We calculate the minimum direct gaps of 11 crystals that contain oxygen with GLLB-SC, running GPAW 26.7.0, and collect the results in this table. The crystal structures come from an earlier relaxation with PBE. The mean atomic mass column needs only the formula of each crystal, not a calculation.

| crystal | structure | mean atomic mass (u) | minimum direct gap (eV) |
|---|---|---|---|
| SnSO | P2_13 | 56 | 1.0 |
| WO3 | P4/nmm | 58 | 2.1 |
| Au2BiAsO8 | C2 | 67 | 2.6 |
| CaBi2O4 | Cmcm | 75 | 2.8 |
| TaNbO5 | I4mm | 51 | 3.3 |
| Ba2TaBiO6 | Pmm2 | 76 | 3.8 |
| SrTi2PbO6 | P4mm | 49 | 4.3 |
| ZrHfPb2O6 | Pmm2 | 78 | 4.7 |
| HfSiSnO6 | P2 | 47 | 6.6 |
| Zr3HfO8 | P1 | 48 | 6.7 |
| HfO2 | P4_2/nmc | 70 | 7.9 |

At 7.9 eV, the minimum direct gap of HfO2 is the largest in the table. SnSO sits at the other end with 1.0 eV. The mean atomic mass varies without any clear dependence on the minimum direct gap. The mean minimum direct gap is 6.5 eV among the 4 crystals that contain hafnium and 2.8 eV among the others.